### Crystals with the rock-salt structure, calculated Fermi velocity and density of states near the Fermi level

The following Fermi velocity and density of states near the Fermi level values were obtained from FLEUR calculations with PBE. The set comprised 11 crystals with the rock-salt structure. Structural relaxation had been done separately, with PBEsol. The mean atomic mass listed was obtained from the formula of each crystal.

<table>
<tr><th>crystal</th><th>mean atomic mass (u)</th><th>mean Fermi velocity (×10⁵ m/s)</th><th>DOS within 0.2 eV of the Fermi level (states/eV per atom)</th></tr>
<tr><td>BP</td><td>20.9</td><td>10.9</td><td>0.374</td></tr>
<tr><td>VC</td><td>31.5</td><td>4.8</td><td>0.546</td></tr>
<tr><td>NiO</td><td>37.3</td><td>3.4</td><td>0.629</td></tr>
<tr><td>CrP</td><td>41.5</td><td>4.4</td><td>0.662</td></tr>
<tr><td>NbC</td><td>52.5</td><td>8.2</td><td>0.361</td></tr>
<tr><td>TiGe</td><td>60.2</td><td>3.6</td><td>0.307</td></tr>
<tr><td>NiSe</td><td>68.8</td><td>7.1</td><td>0.717</td></tr>
<tr><td>NbGe</td><td>82.8</td><td>4.9</td><td>0.734</td></tr>
<tr><td>NbAs</td><td>83.9</td><td>5.4</td><td>0.877</td></tr>
<tr><td>HfGe</td><td>125.6</td><td>4.8</td><td>0.264</td></tr>
<tr><td>PtSe</td><td>137.0</td><td>11.2</td><td>0.506</td></tr>
</table>

The upper end of the density of states near the Fermi level range was 0.877 states/eV per atom, for NbAs. The lower end was 0.264 states/eV per atom, for HfGe. The data showed no consistent trend between the mean atomic mass and the density of states near the Fermi level.